A table of substitution energy, distance to the site's neighbours and density of states near the Fermi level for point defects in crystals that contain vanadium

This table gives calculated substitution energy, distance to the site's neighbours and density of states near the Fermi level for 8 point defects in crystals that contain vanadium. The calculations used r2SCAN and were run in VASP.

| crystal | crystal structure | defect | substitution energy (eV) | mean distance to neighbours (Å) | DOS within 0.4 eV of the Fermi level (states/eV per atom) |
|---|---|---|---|---|---|
| ZrV2 | cubic Laves | Ta-doped, cell of 24 atoms | -0.46 | 3.0080 | 1.796 |
| HfVSi | P4/nmm | Ge-doped, cell of 24 atoms | 0.25 | 2.6642 | 0.440 |
| TaV2 | cubic Laves | Zr-doped, cell of 24 atoms | 0.79 | 3.0289 | 1.404 |
| HfV2 | cubic Laves | Mn-doped, cell of 24 atoms | 0.85 | 2.9630 | 1.833 |
| V2AlO4 | Imma | Mn-doped, cell of 28 atoms | 1.05 | 2.1164 | 0.261 |
| Ti2VN3 | I4/mmm | Fe-doped, cell of 30 atoms | 1.23 | 2.1355 | 0.397 |
| VO2 | P4_2/mnm | Mo-doped, cell of 24 atoms | 1.39 | 1.9303 | 0.382 |
| TaNbVN3 | R3 | Mo-doped, cell of 24 atoms | 1.42 | 2.1680 | 0.118 |

Where the density of states near the Fermi level is higher, the substitution energy is usually lower. Mn-doped HfV2 and Ge-doped HfVSi go against this. Mn-doped HfV2 has the higher density of states near the Fermi level (1.833 states/eV per atom against 0.440 states/eV per atom), yet its substitution energy is higher (0.85 eV against 0.25 eV). The substitution energy is highest for Mo-doped TaNbVN3 (1.42 eV) and lowest for Ta-doped ZrV2 (-0.46 eV).

The defects are neutral. Their energies are for atoms exchanged with the pure elements.